What follows is a table of 10 crystals that contain tungsten. The formation energy, phonon-limited resistivity at 300 K and electron mean free path at 300 K in it were calculated at the r2SCAN level with the unnamed code.

```
crystal   structure  formation energy (eV/atom)  resistivity from phonons at 300 K (μΩ cm)  electron mean free path at 300 K (nm)
WC          WC type                      −0.234                                         13                                  25.11
W2MoC3        P-6m2                      −0.227                                         11                                  23.29
TaWSi4       P4/mmm                      −0.347                                         15                                  15.84
TaW2Si6        Fmmm                      −0.329                                         17                                  12.74
Rh2WMo       P4/mmm                      −0.173                                          7                                  12.54
VW2Si6         Fmmm                      −0.346                                         19                                  11.29
VWSi2Ge2       Amm2                      −0.145                                         17                                  10.76
PtIrWMo        Pmmm                      −0.282                                         14                                   8.75
Ta2WMoP4       Pmm2                      −0.784                                         32                                   7.38
V3WSi2         Fmm2                      −0.407                                         77                                   1.81
```

If you sort by formation energy, VWSi2Ge2 comes out on top with −0.145 eV/atom and Ta2WMoP4 at the bottom with −0.784 eV/atom. Looking down the columns, crystals with a higher phonon-limited resistivity at 300 K usually show a lower formation energy. VWSi2Ge2 and WC go against the trend. The phonon-limited resistivity at 300 K is higher for VWSi2Ge2 (17 μΩ cm versus 13 μΩ cm), but the formation energy of VWSi2Ge2 (−0.145 eV/atom) is higher than that of WC (−0.234 eV/atom). A word of caution: this kind of calculation says nothing about whether each crystal can actually be made, and some are known only on paper.